Below are 8 point defects in crystals that contain oxygen. For each one the table gives the distance to the site's neighbours and change in volume per atom, as calculated with B3LYP in the unnamed code.

```
crystal	crystal structure	defect	mean distance to neighbours (Å)	change in volume (%)
Al4Bi2O9	Pbam	S-doped, cell of 30 atoms	2.316	4.5
Ca3SiO	Imma	25% S	2.684	9.5
TiO2	Pnma	Hf-doped, cell of 24 atoms	2.078	3.3
MgGeO3	R-3	Na-doped, cell of 40 atoms	2.249	1.7
SrSc2O4	Cmcm	Pb-doped, cell of 42 atoms	2.351	2.4
Sr2GeO4	Ama2	Y-doped, cell of 28 atoms	2.229	2.0
GaInO3	P6_3/mmc	12.5% Al	1.891	-0.8
Ca3SnO	Pm-3m	Ge-doped, cell of 40 atoms	3.395	-0.8
```

For these crystals, distance to the site's neighbours and change in volume per atom do not follow each other in any clear way.